The calculations cover 15 crystals of four elements. They were run with SevenNet-0 in SevenNet. The table collects the resulting elastic constant C13, bulk modulus and minimum optical phonon frequency.

```json
[
  {"crystal": "Li2TaSbO6", "structure": "R3", "C13 (GPa)": 89, "bulk modulus (GPa)": 129.78, "min. optical phonon at Γ (cm⁻¹)": 167},
  {"crystal": "SrMnTeO6", "structure": "P312", "C13 (GPa)": 49, "bulk modulus (GPa)": 84.55, "min. optical phonon at Γ (cm⁻¹)": 111},
  {"crystal": "MnFeNiPd", "structure": "P4mm", "C13 (GPa)": 75, "bulk modulus (GPa)": 92.06, "min. optical phonon at Γ (cm⁻¹)": 89},
  {"crystal": "BaLaCu2O6", "structure": "P4/mmm", "C13 (GPa)": 104, "bulk modulus (GPa)": 141.01, "min. optical phonon at Γ (cm⁻¹)": 76},
  {"crystal": "Al2CuPtRu2", "structure": "P4/mmm", "C13 (GPa)": 158, "bulk modulus (GPa)": 172.17, "min. optical phonon at Γ (cm⁻¹)": 73},
  {"crystal": "Zn3CdSeS3", "structure": "R3m", "C13 (GPa)": 41, "bulk modulus (GPa)": 62.51, "min. optical phonon at Γ (cm⁻¹)": 71},
  {"crystal": "Co3Rh3WMo", "structure": "P-4m2", "C13 (GPa)": 202, "bulk modulus (GPa)": 223.77, "min. optical phonon at Γ (cm⁻¹)": 71},
  {"crystal": "Mn4AlGaC2", "structure": "P-6m2", "C13 (GPa)": 125, "bulk modulus (GPa)": 169.26, "min. optical phonon at Γ (cm⁻¹)": 67},
  {"crystal": "Zr4Hf2CN5", "structure": "P3m1", "C13 (GPa)": 198, "bulk modulus (GPa)": 257.71, "min. optical phonon at Γ (cm⁻¹)": 63},
  {"crystal": "CsNaPb2F6", "structure": "R3", "C13 (GPa)": 26, "bulk modulus (GPa)": 30.87, "min. optical phonon at Γ (cm⁻¹)": 45},
  {"crystal": "Zn2Ga2CdO6", "structure": "R3m", "C13 (GPa)": 102, "bulk modulus (GPa)": 143.74, "min. optical phonon at Γ (cm⁻¹)": 42},
  {"crystal": "Al2Ga4SbN5", "structure": "P3m1", "C13 (GPa)": 35, "bulk modulus (GPa)": 87.25, "min. optical phonon at Γ (cm⁻¹)": 23},
  {"crystal": "Mn5HgSe2S4", "structure": "P3m1", "C13 (GPa)": 40, "bulk modulus (GPa)": 51.28, "min. optical phonon at Γ (cm⁻¹)": 12},
  {"crystal": "Lu2GaInO6", "structure": "P-6m2", "C13 (GPa)": 120, "bulk modulus (GPa)": 157.57, "min. optical phonon at Γ (cm⁻¹)": -41},
  {"crystal": "ZrAlMo4N6", "structure": "P-3m1", "C13 (GPa)": 269, "bulk modulus (GPa)": 342.06, "min. optical phonon at Γ (cm⁻¹)": -73}
]
```

Compare the bulk modulus with the minimum optical phonon frequency. No clear pattern connects the two in this table. Negative values in the phonon table are not physical frequencies. They represent imaginary frequencies. An imaginary frequency tells us that the structure cannot remain stable as it is.